Calculations with PBEsol in Quantum ESPRESSO provided the mean nearest-neighbour distance and density of 8 crystals that contain indium, which are summarized in the table below. Note on the table: the mean atomic mass follows from the formula and is not an output of the calculations.

\begin{tabular}{lrrrr}
\hline
crystal & structure & mean atomic mass (u) & mean nearest-neighbour distance (Å) & density (g/cm³) \\
\hline
MnInNi2 & Heusler & 71.8 & 2.58 & 9.056 \\
TiIn2 & I4/mmm & 92.5 & 2.93 & 7.472 \\
KIn9CoNi & P-6m2 & 99.2 & 2.77 & 7.150 \\
GaIn2As3 & P-3m1 & 87.4 & 2.74 & 6.834 \\
Ga3In2As3N2 & C2 & 69.2 & 2.15 & 6.001 \\
ScAlIn2O6 & P4/mmm & 39.8 & 2.03 & 5.797 \\
Ga2In2SbAs2P & Pmm2 & 84.0 & 2.50 & 5.353 \\
In2SeS2 & Imm2 & 74.5 & 2.51 & 4.673 \\
\hline
\end{tabular}

When the crystals are compared pairwise, the one with the larger mean nearest-neighbour distance mostly has the higher mean atomic mass too. Against this trend, MnInNi2 has a larger mean nearest-neighbour distance than Ga2In2SbAs2P (2.58 Å versus 2.50 Å), and still the mean atomic mass of MnInNi2 is lower: 71.8 u against 84.0 u. Among these crystals, TiIn2 has the largest mean nearest-neighbour distance (2.93 Å), while ScAlIn2O6 has the smallest (2.03 Å).